## Results for crystals that contain oxygen: mean nearest-neighbour distance and density

For 11 crystals that contain oxygen, the mean nearest-neighbour distance and density were calculated with PET-OMat-S, using UPET, and the results are collected in the table. The mean atomic mass in the table is not a calculated result but follows directly from the formula.

```
crystal            mean nearest-neighbour distance (Å)  density (g/cm³)  mean atomic mass (u)
TiWO2 (P-6)                                      2.057              9.4                    66
EuO (rock salt)                                  2.541              8.5                    84
ZrHf2NbO8 (Amm2)                                 2.074              8.3                    56
TaNbO4 (Pmmm)                                    2.028              7.7                    56
BaTi2PbO6 (Amm2)                                 2.027              6.7                    54
Sr2MgOsO6 (Fm-3m)                                2.124              6.4                    49
TaNbO5 (Pm)                                      1.946              5.9                    51
Mg3Cd2O5 (R-3m)                                  2.197              5.6                    38
LiNiO2 (C2/m)                                    1.960              4.7                    24
TiVO4 (Pc)                                       1.900              4.3                    27
K2Li8NbVO10 (P1)                                 1.980              3.0                    20
```

No crystal here exceeds TiWO2 in density, which reaches 9.4 g/cm³, and none falls below K2Li8NbVO10, which comes to 3.0 g/cm³. The mean atomic mass and the density move mostly in the same direction: a higher mean atomic mass usually goes with a higher density.

Compare EuO with TiWO2: although EuO has the higher mean atomic mass, 84 u as opposed to 66 u, its density (8.5 g/cm³) is lower than that of TiWO2 (9.4 g/cm³). The atoms of EuO are heavier than those of TiWO2, yet EuO is less dense. The reason is the volume per atom, which is 16.40 Å³ for EuO and 11.70 Å³ for TiWO2.